**Films that contain oxygen: calculated band gap and mean nearest-neighbour distance**

For 11 films that contain oxygen, the table reports band gap and mean nearest-neighbour distance. All entries come from PBEsol calculations run in VASP.

```
crystal         crystal structure    film  band gap (eV)  mean nearest-neighbour distance (Å)
CoPdO2(11-20)                R-3m   4.2 Å           0.00                                1.856
TaCrO4(010)                  Cmmm  13.1 Å           0.00                                1.940
MoO2(001)                P4_2/mnm   4.7 Å           0.00                                1.867
HfSiO(100)                 P4/nmm   8.2 Å           0.00                                2.220
In2O3(001)                   C2/m   6.6 Å           0.89                                2.149
MgZnO2(001)              I4_1/amd   6.4 Å           1.28                                2.104
LiInSi2O6(001)               C2/c   5.1 Å           1.32                                1.689
Mg2Sn3O8(100)                C2/m  14.8 Å           2.45                                2.016
BaLa2ZrO6(001)             P2_1/c   9.0 Å           2.59                                2.131
MgWO4(001)                   P2/c   9.9 Å           3.17                                1.853
HfTiO4(001)                  C2/m   6.5 Å           3.28                                1.889
```

Comparing band gap with mean nearest-neighbour distance across the entries reveals no clear pattern. Splitting the table, the 3 crystals that contain magnesium average 2.30 eV in band gap, while the others average 1.01 eV.